In what follows, 15 phosphorus-doped crystals that contain oxygen are compared by their distance to the site's neighbours, maximum atomic spin moment and maximum gap near the Fermi level, all calculated with HSE06 in the unnamed plane-wave code.

```
crystal	crystal structure	defect	mean distance to neighbours (Å)	max. spin moment of an atom (μB)	max. gap near the Fermi level (eV)
CaGe2O5	Pbam	P-doped, cell of 32 atoms	2.224	0.4	1.8
MgGeO3	R-3	P-doped, cell of 40 atoms	2.297	0.4	2.3
BaLa2PdO5	P4/mbm	P-doped, cell of 36 atoms	2.172	0.3	1.7
NbAlO4	C2/m	P-doped, cell of 48 atoms	2.271	0.4	2.0
BiVO4	I4_1/amd	P-doped, cell of 36 atoms	2.242	0.5	1.9
BiSeO	I4/mmm	P-doped, cell of 30 atoms	2.200	0.2	0.5
LaGaS2O	Pbcm	P-doped, cell of 40 atoms	2.264	0.3	1.8
Mg2V2O7	C2/m	P-doped, cell of 33 atoms	2.194	0.4	1.6
LaCO	C2/m	P-doped, cell of 24 atoms	1.612	0.2	1.9
Li2O	Pnma	P-doped, cell of 48 atoms	2.338	0.4	4.0
SrZrO3	Pnma	P-doped, cell of 40 atoms	2.468	0.5	1.7
In2O3	R-3c	P-doped, cell of 30 atoms	2.580	0.5	0.7
CaMoO4	I4_1/a	P-doped, cell of 24 atoms	2.231	0.4	1.6
TaBiO4	P-1	P-doped, cell of 24 atoms	2.531	0.5	1.9
CaSnO3	R-3	P-doped, cell of 40 atoms	2.566	0.5	1.9
```

At the top of the range in distance to the site's neighbours stands P-doped In2O3 with 2.580 Å, while P-doped LaCO, with 1.612 Å, sits at the bottom. Where the distance to the site's neighbours is larger, the maximum atomic spin moment is usually larger too. Against this tendency, P-doped LaGaS2O has a larger distance to the site's neighbours than P-doped Mg2V2O7 (2.264 Å against 2.194 Å) but a smaller maximum atomic spin moment (0.3 μB against 0.4 μB).